# Computed volume per atom, density and effective hole mass for a set of crystals that contain cadmium

Here you find 7 crystals that contain cadmium with their volume per atom, density and effective hole mass, each calculated with BLYP+D3 in SIESTA.

| crystal | structure | volume per atom (Å³) | density (g/cm³) | hole mass (mₑ) |
|---|---|---|---|---|
| ZnCd2Te3 | Cm | 33.770 | 5.5 | 0.147 |
| Cd12TeSeS10 | P1 | 26.686 | 4.9 | 0.350 |
| Cd6SeS5 | Cm | 26.232 | 4.8 | 0.335 |
| CdS | P6_3mc | 25.266 | 4.7 | 0.318 |
| Zn6Cd2TeSeS6 | Pm | 23.012 | 4.6 | 0.326 |
| CaZn2CdO4 | Amm2 | 15.404 | 4.7 | 0.715 |
| CdF2 | fluorite | 13.902 | 6.0 | 2.801 |

Of all entries, ZnCd2Te3 shows the largest volume per atom (33.770 Å³) and CdF2 the smallest (13.902 Å³). The effective hole mass and the volume per atom mostly move in opposite directions: where the effective hole mass is larger, the volume per atom is usually smaller. Compare Cd12TeSeS10 and CdS: the effective hole mass is 0.350 mₑ for Cd12TeSeS10 and 0.318 mₑ for CdS, while the volume per atom is 26.686 Å³ and 25.266 Å³. So Cd12TeSeS10 has the larger effective hole mass but a larger volume per atom. Split the table into the 3 crystals that contain tellurium and the rest. The mean volume per atom is 27.823 Å³ in the first group and 20.201 Å³ in the second.